Below: mean nearest-neighbour distance, elastic constant C12 and elastic constant C44 for 12 crystals with the zinc-blende structure, as calculated with SevenNet-l3i5 in SevenNet 0.13.0.

```
crystal,mean nearest-neighbour distance (Å),C12 (GPa),C44 (GPa)
ZnTe,2.68,38.2,28
InP,2.58,43.5,42
ZnSe,2.49,50.1,30
AlAs,2.48,50.4,41
GaP,2.38,55.0,49
ZnS,2.36,58.0,42
AlP,2.38,68.9,57
BP,1.97,112.1,69
HfC,2.18,137.8,55
GaN,1.97,142.1,133
SiC,1.90,146.6,176
TaC,2.09,188.1,51
```

A higher elastic constant C12 tended to go with a smaller mean nearest-neighbour distance in this table. TaC and BP were one exception. Although TaC had the higher elastic constant C12 (188.1 GPa, against 112.1 GPa for BP), its mean nearest-neighbour distance of 2.09 Å was larger than the 1.97 Å of BP. At the top of the range for mean nearest-neighbour distance stood ZnTe with 2.68 Å, and at the bottom stood SiC with 1.90 Å.